# Electron affinity, ionisation energy and minimum direct gap for a set of films that contain antimony

Each row gives electron affinity, ionisation energy and minimum direct gap for one of 12 films that contain antimony. The values come from HSE06 calculations in VASP 6.6.1. The geometries used here come from a prior PBEsol relaxation.

| crystal | crystal structure | film | electron affinity (eV) | ionisation energy (eV) | minimum direct gap (eV) |
|---|---|---|---|---|---|
| AlIn2Sb2P(010) | Cm | 4.4 Å | 3.41 | 5.53 | 2.204 |
| Al5SbAs4(100) | I-4m2 | 4.1 Å | 3.45 | 5.52 | 2.154 |
| AlInSbP(11-20) | P3m1 | 8.5 Å | 3.52 | 5.53 | 2.053 |
| Ga3SbAsP(11-20) | P3m1 | 8.1 Å | 3.80 | 5.28 | 1.935 |
| Al3Sb2P(100) | Cmc2_1 | 12.5 Å | 3.74 | 5.58 | 1.931 |
| AlGaSbAs(11-20) | R3m | 8.4 Å | 3.85 | 5.29 | 1.706 |
| InSb(11-20) | wurtzite | 9.2 Å | 3.54 | 5.14 | 1.698 |
| In4BiSbP2(11-20) | – | 9 Å, Bi at the surface | 3.46 | 4.93 | 1.471 |
| Al3SbAs2(100) | Imm2 | 6.2 Å | 4.94 | 5.64 | 0.924 |
| Ga2InSb2P(010) | Imm2 | 4.3 Å | 3.94 | 4.86 | 0.919 |
| AlGa2Sb3(100) | Imm2 | 6.5 Å | 4.70 | 4.96 | 0.882 |
| Tl2BiSbSe4(010) | C2/m | 10.5 Å | 4.31 | 4.52 | 0.226 |

The largest minimum direct gap is found for AlIn2Sb2P(010), with 2.204 eV. The smallest is found for Tl2BiSbSe4(010), with 0.226 eV. Crystals with a larger minimum direct gap mostly have a smaller electron affinity. An exception: Ga3SbAsP(11-20) has a larger minimum direct gap than In4BiSbP2(11-20) (1.935 eV against 1.471 eV), yet its electron affinity of 3.80 eV is larger than the 3.46 eV of In4BiSbP2(11-20). The same happens for Al3SbAs2(100) and Tl2BiSbSe4(010). Of the two, Al3SbAs2(100) has the larger minimum direct gap (0.924 eV vs. 0.226 eV). Its electron affinity is still larger (4.94 eV vs. 4.31 eV). The minimum direct gap is 0.924 eV for Al3SbAs2(100) and 0.919 eV for Ga2InSb2P(010), almost equal. The electron affinity, however, is 4.94 eV and 3.94 eV.